The table below collects the calculated volume per atom and formation energy of 9 crystals of two elements, obtained with r2SCAN in the unnamed code. As for the mean atomic mass, it follows from the formula and involves no calculation.

```
crystal            volume per atom (Å³)  formation energy (eV/atom)  mean atomic mass (u)
MoSe3 (ReO3 type)                 29.77                        0.14                 83.22
MgIn3 (I4/mmm)                    24.32                       -0.06                 92.19
BaAl4 (I4/mmm)                    23.64                       -0.28                 49.05
Sc3Ru2 (P6_3/m)                   19.70                       -0.32                 67.40
Au5Sn (C2)                        18.39                       -0.01                183.93
Al4W5 (P-3m1)                     15.33                        0.16                114.13
ScCu2 (I4/mmm)                    14.82                       -0.26                 57.35
AlPd3 (I4/mcm)                    14.56                       -0.65                 86.56
Sc2O3 (C2/m)                      12.02                       -3.79                 27.58
```

With 0.16 eV/atom, Al4W5 has the highest formation energy in the table, and Sc2O3 has the lowest, at -3.79 eV/atom. Broadly, the formation energy and the mean atomic mass move in the same direction: the higher the one, the higher the other, with some exceptions. An exception appears with ScCu2 and AlPd3. Although ScCu2 has the higher formation energy (-0.26 eV/atom against -0.65 eV/atom), its mean atomic mass of 57.35 u is lower than the 86.56 u of AlPd3. The 3 crystals that contain scandium have a mean formation energy of -1.46 eV/atom, the others one of -0.12 eV/atom.